**Calculated surface energy and work function for films with (11-20) faces**

For 15 films with (11-20) faces, the table gives the surface energy and work function as calculated with PBE in Quantum ESPRESSO.

```
crystal            crystal structure   film  surface energy (J/m²)  work function (eV)
Nb2C(11-20)                CdI2 type  6.3 Å                   3.05                 3.4
Hf2Ti2CN3(11-20)                R-3m  4.7 Å                   3.00                 3.5
Sc2TaNbN4(11-20)               P-6m2  6.2 Å                   2.73                 3.3
RuMo(11-20)                     R-3m  9.7 Å                   2.47                 4.2
ZrHfNi2Sn2(11-20)                R3m  6.5 Å                   1.85                 4.3
MgNiO2(11-20)                   R-3m  9.0 Å                   1.80                 4.1
Nb4CS2N(11-20)                 P-3m1  5.0 Å                   1.42                 3.8
TaWN2(11-20)                    P3m1  6.1 Å                   1.15                 3.9
SrPtAs(11-20)               P6_3/mmc  6.4 Å                   0.92                 3.6
MgPtO2(11-20)                   R-3m  4.5 Å                   0.91                 4.4
PtTeSe(11-20)                   P3m1  5.9 Å                   0.67                 5.2
Ge3C(11-20)                      R3m  5.5 Å                   0.64                 4.6
GeSn(11-20)                NiAs type  8.2 Å                   0.47                 4.4
HgSnPN(11-20)                   P3m1  5.9 Å                   0.46                 4.9
Sb(11-20)                       R-3m  4.4 Å                   0.24                 4.3
```

On the whole, the surface energy is lower where the work function is larger. The tendency does not hold for RuMo(11-20) and SrPtAs(11-20): RuMo(11-20) has the larger work function, 4.2 eV against 3.6 eV, but a higher surface energy, 2.47 J/m² against 0.92 J/m². For the work function, the extremes are PtTeSe(11-20) at 5.2 eV and Sc2TaNbN4(11-20) at 3.3 eV.